### Surface energy and mean nearest-neighbour distance of films with (010) faces

This table gives calculated values of the surface energy and mean nearest-neighbour distance for 11 films with (010) faces, obtained with PET-MAD-S 1.6 in UPET 0.3.1.

```
crystal        crystal structure    film  surface energy (J/m²)  mean nearest-neighbour distance (Å)
SiO2(010)                     Cc   4.4 Å                  0.642                                1.624
CaF2(010)                 Pmc2_1  12.5 Å                  0.817                                2.240
CdP2(010)                 Pna2_1  11.0 Å                  0.794                                2.312
NiPdSi2(010)              Pmc2_1  17.5 Å                  1.860                                2.327
PdGe(010)                   Pnma   3.5 Å                  0.922                                2.476
FeTe2(010)                  Pnnm  15.4 Å                  0.822                                2.512
W3Si4Ge2(010)               C2/m   6.9 Å                  1.995                                2.565
In2SbAs(010)                  Cm   6.7 Å                  0.539                                2.678
Nb2WMo(010)                 Cmmm   9.1 Å                  2.617                                2.719
Lu2Se3(010)                 Immm   8.3 Å                  0.492                                2.731
LaSi(010)                   Pnma   7.9 Å                  0.991                                2.741
```

Of the crystals listed, Nb2WMo(010) has the highest surface energy, 2.617 J/m², and Lu2Se3(010) has the lowest, 0.492 J/m². In this set of crystals, mean nearest-neighbour distance and surface energy appear to be unrelated.